### Crystals of space group P6/mmm: elastic constant C11, maximum zone-centre phonon frequency without LO shift, density and longitudinal speed of sound

For 14 crystals of space group P6/mmm I ran PET-OMAD-S calculations in UPET. The table shows the resulting elastic constant C11, maximum zone-centre phonon frequency without LO shift, density and longitudinal speed of sound.

| crystal | C11 (GPa) | max. phonon at Γ, no LO shift (cm⁻¹) | density (g/cm³) | longitudinal speed of sound (km/s) |
|---|---|---|---|---|
| TiB2 | 635.3 | 886.1 | 4.593 | 11.2 |
| AlB2 | 564.4 | 938.0 | 3.182 | 10.1 |
| ScNbB4 | 531.2 | 785.8 | 5.362 | 9.5 |
| NbB2 | 523.3 | 763.6 | 6.958 | 8.5 |
| LuB2 | 406.8 | 712.6 | 9.961 | 6.0 |
| SrGa2Ir3 | 247.7 | 278.1 | 12.808 | 4.6 |
| ZnBe5 | 224.1 | 846.8 | 3.321 | 8.2 |
| SrGa2Pt3 | 209.8 | 238.2 | 12.469 | 4.2 |
| SrPd5 | 179.1 | 254.2 | 9.488 | 4.6 |
| YCu5 | 169.5 | 271.4 | 7.878 | 4.7 |
| WS3 | 151.4 | 458.9 | 4.306 | 5.4 |
| LiZn2 | 136.2 | 288.2 | 5.342 | 4.4 |
| InAg | 107.1 | 183.3 | 8.354 | 3.4 |
| NaHg2 | 60.0 | 128.3 | 10.097 | 2.2 |

Of all the entries, TiB2 comes out with the highest longitudinal speed of sound (11.2 km/s), while the lowest longitudinal speed of sound belongs to NaHg2 (2.2 km/s). In general, the maximum zone-centre phonon frequency without LO shift and the longitudinal speed of sound go up together here. Where the maximum zone-centre phonon frequency without LO shift is higher, the longitudinal speed of sound tends to be higher too. I'd point to LiZn2 and YCu5 as one exception. The maximum zone-centre phonon frequency without LO shift is 288.2 cm⁻¹ for LiZn2 and 271.4 cm⁻¹ for YCu5, while the longitudinal speed of sound is 4.4 km/s for LiZn2 and 4.7 km/s for YCu5, so the longitudinal speed of sound of LiZn2 is lower despite its higher maximum zone-centre phonon frequency without LO shift. The mean longitudinal speed of sound is 9.1 km/s among the 5 crystals that contain boron, against 4.6 km/s among those that don't.